Using LDA in GPAW 26.7.0, we computed the defect formation energy and density of states near the Fermi level of 9 point defects in crystals that contain silicon. The table summarizes what came out.

| crystal | crystal structure | defect | defect formation energy (eV) | DOS within 0.4 eV of the Fermi level (states/eV per atom) |
|---|---|---|---|---|
| SiGe6Sn | P3m1 | Ge-on-Sn antisite, cell of 32 atoms | −0.21 | 0.08 |
| ZnSiAsP | R3m | As-on-P antisite, cell of 28 atoms | 0.42 | 0.10 |
| SiGe7Sn4 | P3m1 | Sn-on-Ge antisite (site 1 of 7), cell of 36 atoms | 0.27 | 0.16 |
| SiSn | Cm | Sn vacancy (site 4 of 4), cell of 31 atoms | 1.33 | 0.20 |
| NbPt2Si3 | Pmc2_1 | Nb-on-Pt antisite (5-fold site), cell of 24 atoms | 2.33 | 0.35 |
| NbSiC2 | P6_3mc | Si-on-C antisite (next to 1 Nb and 3 Si), cell of 32 atoms | 1.63 | 0.37 |
| CoSi2 | fluorite | Co-on-Si antisite, cell of 24 atoms | 2.94 | 0.40 |
| HfTiSi2 | Pmc2_1 | Ti vacancy (site 1 of 2), cell of 31 atoms | 3.50 | 0.42 |
| ZrPtSi2 | Pmma | Pt vacancy, cell of 31 atoms | 2.07 | 0.51 |

In most rows, a higher density of states near the Fermi level is paired with a higher defect formation energy. Treat this as a tendency, not a rule. When the Pt vacancy in ZrPtSi2 and the Co-on-Si antisite in CoSi2 are compared, the tendency is reversed: the Pt vacancy in ZrPtSi2 has the higher density of states near the Fermi level, 0.51 states/eV per atom against 0.40 states/eV per atom, yet its defect formation energy is lower, 2.07 eV against 2.94 eV.